Calculations with PBE in SIESTA give the outward shift of the neighbours, maximum shift of a host atom and maximum gap near the Fermi level of the 6 point defects in crystals that contain zinc shown in the table.

```
crystal	crystal structure	defect	mean outward shift of neighbours (Å)	max. shift of a host atom (Å)	max. gap near the Fermi level (eV)
Cu2ZnSnS4	I-4	Zn vacancy, cell of 31 atoms	-0.086	0.11	0.3
BaZnAsF	P4/nmm	F vacancy, cell of 31 atoms	0.178	0.20	0.3
HgZnTe2	R3m	Zn vacancy, cell of 27 atoms	-0.141	0.33	0.5
MgZn3O4	P-43m	Mg-on-Zn antisite, cell of 32 atoms	-0.006	0.02	1.5
MgZnO2	P3m1	Mg-on-Zn antisite, cell of 36 atoms	-0.013	0.03	2.0
Mg2ZnO3	P-3m1	Mg-on-Zn antisite, cell of 24 atoms	-0.022	0.02	3.1
```

Crystals with a larger maximum shift of a host atom tend to have a smaller maximum gap near the Fermi level. An exception: the Zn vacancy in HgZnTe2 has a larger maximum shift of a host atom than the Zn vacancy in Cu2ZnSnS4 (0.33 Å and 0.11 Å), but the maximum gap near the Fermi level of the Zn vacancy in HgZnTe2, 0.5 eV, is larger than that of the Zn vacancy in Cu2ZnSnS4, 0.3 eV. The mean maximum gap near the Fermi level is 2.2 eV over the 3 crystals that contain oxygen and 0.4 eV over the rest.